Band gap and Young's modulus of crystals that contain oxygen

Below are the band gap and Young's modulus of 9 crystals that contain oxygen. Each value was computed with AM05 in Quantum ESPRESSO.

```
crystal,band gap (eV),Young's modulus (GPa)
LuYO3 (P3m1),4.385,126.4
HfO2 (fluorite),3.804,306.6
ZrO2 (fluorite),3.329,290.3
SrO (rock salt),3.256,142.5
SrO (zinc blende),2.595,42.5
TiO2 (fluorite),1.143,240.2
BaGeO3 (Amm2),1.113,85.8
WO3 (ReO3 type),0.560,332.8
CdO (zinc blende),0.000,49.5
```

Knowing the band gap of a crystal in this table does not allow a useful estimate of its Young's modulus. The band gaps given here were calculated with AM05 and are therefore usually smaller than measured ones.